The work function and density of states near the Fermi level of films that contain zirconium from calculation

The calculations used WC as implemented in GPAW. They were carried out for 9 films that contain zirconium. The table gives the resulting work function and density of states near the Fermi level. Structures were not relaxed in this step. They had been relaxed beforehand with PBEsol.

```
crystal       crystal structure                     film  work function (eV)  DOS within 0.2 eV of the Fermi level (states/eV per atom)
ZrN(110)              rock salt                    9.6 Å               2.648                                                       0.33
ZrAu2(110)                    –  10 Å, Au at the surface               4.463                                                       0.50
ZrWC2(11-20)              P-6m2                    9.3 Å               3.853                                                       0.53
ZrAuPd(110)                   –  10 Å, Pd at the surface               4.192                                                       0.57
ZrTiSi2(100)             Pmn2_1                    7.4 Å               3.756                                                       0.60
ZrAgAu(110)                   –  10 Å, Ag at the surface               4.434                                                       0.75
ZrWSi(010)                 Ima2                   12.5 Å               3.468                                                       0.79
ZrCdAu(110)                   –  10 Å, Cd at the surface               4.228                                                       0.85
Zr2Pd(100)               I4/mmm                    8.3 Å               3.657                                                       1.06
```

The density of states near the Fermi level ranges from 0.33 states/eV per atom for ZrN(110) to 1.06 states/eV per atom for Zr2Pd(100). Sorting the crystals by density of states near the Fermi level does not put them in any clear order of work function.